Calculations with rigid-ion Morse in LAMMPS 22 Jul 2025 give the surface energy and mean nearest-neighbour distance for each of the 10 films that contain silicon in the table.

```json
[
  {"crystal": "TiSiO4(010)", "crystal structure": "Cmmm", "film": "9.6 Å", "surface energy (J/m²)": 1.782, "mean nearest-neighbour distance (Å)": 1.8090},
  {"crystal": "SiGeO4(100)", "crystal structure": "Cmmm", "film": "6.1 Å", "surface energy (J/m²)": 1.796, "mean nearest-neighbour distance (Å)": 1.7212},
  {"crystal": "SnSiO4(010)", "crystal structure": "Cmmm", "film": "6.5 Å", "surface energy (J/m²)": 1.794, "mean nearest-neighbour distance (Å)": 1.8059},
  {"crystal": "SiO2(0001)", "crystal structure": "P3_221", "film": "5.4 Å", "surface energy (J/m²)": 2.652, "mean nearest-neighbour distance (Å)": 1.5123},
  {"crystal": "CaLi2SiO4(100)", "crystal structure": "I-42m", "film": "10.0 Å", "surface energy (J/m²)": 1.235, "mean nearest-neighbour distance (Å)": 1.7842},
  {"crystal": "ZrSiO4(001)", "crystal structure": "I4_1/a", "film": "5.2 Å", "surface energy (J/m²)": 1.678, "mean nearest-neighbour distance (Å)": 1.7126},
  {"crystal": "Sc2Si2O7(110)", "crystal structure": "C2/m", "film": "15.1 Å", "surface energy (J/m²)": 1.174, "mean nearest-neighbour distance (Å)": 1.6921},
  {"crystal": "MgSiO3(001)", "crystal structure": "C2/m", "film": "16.7 Å", "surface energy (J/m²)": 1.585, "mean nearest-neighbour distance (Å)": 1.6800},
  {"crystal": "Zn2SiO4(010)", "crystal structure": "Pbam", "film": "9.4 Å", "surface energy (J/m²)": 1.617, "mean nearest-neighbour distance (Å)": 1.8348},
  {"crystal": "Mg2SiO4(010)", "crystal structure": "Pbam", "film": "4.4 Å", "surface energy (J/m²)": 1.844, "mean nearest-neighbour distance (Å)": 1.8298}
]
```

No crystal in the table has a surface energy above that of SiO2(0001), which is 2.652 J/m², and none has one below that of Sc2Si2O7(110), which is 1.174 J/m². No clear connection between the mean nearest-neighbour distance and the surface energy can be read from this table.